Consider the following 9 crystals of four elements. Their effective electron mass, band gap and effective hole mass were calculated using VASP at the BLYP level, and the results are given in the table. Before these calculations were made, each structure was relaxed using PBE. Unlike the other columns, the mean atomic mass needs no calculation beyond the formula itself.

| crystal | structure | electron mass (mₑ) | band gap (eV) | hole mass (mₑ) | mean atomic mass (u) |
|---|---|---|---|---|---|
| Al6AsPN4 | Cm | 0.38 | 2.35 | 1.0 | 27 |
| LaY3Al4O12 | Im-3m | 0.53 | 3.12 | 0.8 | 35 |
| Ba2HgB2O6 | R-3m | 0.41 | 1.54 | 1.5 | 54 |
| GaCuSeS | I2_12_12_1 | 0.06 | 0.34 | 0.2 | 61 |
| GaCuSeS | P-4 | 0.06 | 0.36 | 0.2 | 61 |
| GaIn2BiS6 | R3 | 0.92 | 1.10 | 0.8 | 70 |
| Ba2NaLiAs2 | P-62m | 0.22 | 0.79 | 0.3 | 76 |
| GeSnTeS | Cm | 0.21 | 0.56 | 0.2 | 88 |
| GaIn2BiSe6 | R3 | 0.25 | 0.67 | 0.6 | 98 |

The effective hole mass and the band gap broadly rise together: the crystals with a larger effective hole mass are, for the most part, those with a larger band gap. Compare Ba2HgB2O6 with LaY3Al4O12: Ba2HgB2O6 has the larger effective hole mass, 1.5 mₑ as against 0.8 mₑ, and yet its band gap (1.54 eV) is smaller than that of LaY3Al4O12 (3.12 eV). The largest band gap in the table belongs to LaY3Al4O12, at 3.12 eV, and the smallest to GaCuSeS (I2_12_12_1), at 0.34 eV. Splitting the table, the mean band gap is 0.46 eV for the 3 crystals that contain selenium and 1.58 eV for the remaining ones.